## Densities of states near the Fermi level of crystals that contain ruthenium

For 10 crystals that contain ruthenium, the densities of states near the Fermi level given below were obtained from PBE calculations performed with SIESTA. These calculations were performed on structures relaxed earlier with PBEsol. The mean atomic mass was obtained from the formula and not from the calculations.

| crystal | mean atomic mass (u) | DOS within 0.2 eV of the Fermi level (states/eV per atom) |
|---|---|---|
| RuWP2 (Pmn2_1) | 86.71 | 0.591 |
| Ti2CuRu (P4/mmm) | 65.09 | 0.937 |
| CoIrRuSi6 (P3m1) | 57.86 | 0.375 |
| LaRu2SbO6 (R32) | 55.88 | 0.538 |
| IrRuSi4 (R-3m) | 67.61 | 0.403 |
| RuP (Pnma) | 66.02 | 0.522 |
| Sr2NbRuO6 (I4/m) | 46.52 | 0.352 |
| Sr2TiRuO6 (P4/mmm) | 42.02 | 0.347 |
| CoNiRu (Imm2) | 72.90 | 1.261 |
| Al3Co2Ru (P4/mmm) | 49.98 | 0.424 |

The density of states near the Fermi level tends to be higher where the mean atomic mass is higher, although the trend is not strict. One departure from the trend involves IrRuSi4 and LaRu2SbO6: IrRuSi4 has the higher mean atomic mass of the two (67.61 u versus 55.88 u) but the lower density of states near the Fermi level (0.403 states/eV per atom versus 0.538 states/eV per atom). For Ti2CuRu and RuP, the mean atomic mass is almost equal (65.09 u and 66.02 u), but the density of states near the Fermi level is 0.937 states/eV per atom and 0.522 states/eV per atom, respectively. Of all entries, CoNiRu shows the highest density of states near the Fermi level, 1.261 states/eV per atom, and Sr2TiRuO6 the lowest, 0.347 states/eV per atom.